**Calculated mean nearest-neighbour distance and surface energy for films that contain silver**

The numbers below are calculated, not measured: mean nearest-neighbour distance and surface energy for 6 films that contain silver, obtained with EAM in LAMMPS.

| crystal | crystal structure | film | mean nearest-neighbour distance (Å) | surface energy (J/m²) |
|---|---|---|---|---|
| AgW3(010) | Cmmm | 8.8 Å | 2.7329 | 2.0 |
| TaAgW3(010) | Cm | 9.1 Å | 2.7229 | 1.9 |
| Ag3Pd(100) | I4/mmm | 6.2 Å | 2.7870 | 1.1 |
| AgAu4(10-11) | R-3m | 7.6 Å | 2.7482 | 1.1 |
| AgAu5(100) | C2/m | 14.3 Å | 2.8191 | 1.0 |
| Al5Ag(100) | C2/m | 21.0 Å | 2.8372 | 1.0 |

As a rough rule, crystals with a larger mean nearest-neighbour distance here tend to have a lower surface energy, though not in every case. AgW3(010) and TaAgW3(010) go against the trend. The mean nearest-neighbour distance is larger for AgW3(010) (2.7329 Å versus 2.7229 Å), but the surface energy of AgW3(010) (2.0 J/m²) is higher than that of TaAgW3(010) (1.9 J/m²).